## Table of minimum optical phonon frequency and maximum zone-centre phonon frequency without LO shift for crystals of space group R3m

The table below gives the minimum optical phonon frequency and maximum zone-centre phonon frequency without LO shift of 13 crystals of space group R3m, which I calculated with PET-OMAD-S in UPET. The mean atomic mass column comes from the formula alone, not from the calculations.

| crystal | mean atomic mass (u) | min. optical phonon at Γ (cm⁻¹) | max. phonon at Γ, no LO shift (cm⁻¹) |
|---|---|---|---|
| Si7GeSn2 | 50.7 | 38.46 | 472 |
| NaSeCN | 32.0 | 51.19 | 2033 |
| AlGa4Sb4N | 80.7 | -124.58 | 572 |
| GaInSb2N4 | 60.5 | 71.66 | 600 |
| GeSiC2 | 31.2 | 189.23 | 928 |
| InBAsP | 57.9 | 36.48 | 791 |
| Ta4B3 | 108.0 | 74.93 | 660 |
| InCdSbS | 95.3 | 39.38 | 272 |
| In2B5P7 | 35.8 | -31.51 | 790 |
| Bi3Sb | 187.2 | 49.36 | 128 |
| SiGe3 | 61.5 | 64.09 | 387 |
| TiTaSiC | 67.2 | 148.91 | 689 |
| Sc2B3N5 | 19.2 | -203.52 | 1142 |

I see no clear relation between mean atomic mass and minimum optical phonon frequency in this table. Among the 3 entries that contain carbon, the minimum optical phonon frequency averages 129.78 cm⁻¹. The remaining crystals average 1.47 cm⁻¹. In the phonon table, I list imaginary frequencies as negative numbers. Any negative entry means the structure is not stable in this form.